### A table of computed formation energy and Drude plasma energy for crystals that contain hafnium

We calculated the formation energy and Drude plasma energy of 12 crystals that contain hafnium with r2SCAN. The runs were done in the unnamed plane-wave code. The table below collects the results.

```
crystal     structure  formation energy (eV/atom)  Drude plasma energy (eV)
HfNiRuSi2       I-4m2                     -0.7550                     4.711
HfTaAl4         F-43m                     -0.3762                     4.312
HfRh3      Cu3Au type                     -0.7819                     6.125
HfRuN            P3m1                     -0.5501                     4.471
HfTaSi         P4/nmm                     -0.6962                     4.380
Hf2VCN2          P3m1                     -1.4216                     4.107
Hf2AlCu        P4/mmm                     -0.2473                     4.203
Zr2HfC3        I4/mmm                     -1.0875                     3.106
HfTi3N2          Amm2                     -1.4146                     3.769
Hf2NbN           Cmmm                     -0.8640                     3.914
HfNb2N3        I4/mmm                     -1.4117                     7.408
HfNiSi4          R-3m                     -0.3491                     3.501
```

The table gives no clear link between the Drude plasma energy and the formation energy. Averaged over the 5 crystals that contain nitrogen, the formation energy is -1.1324 eV/atom. The other crystals give a mean of -0.6133 eV/atom.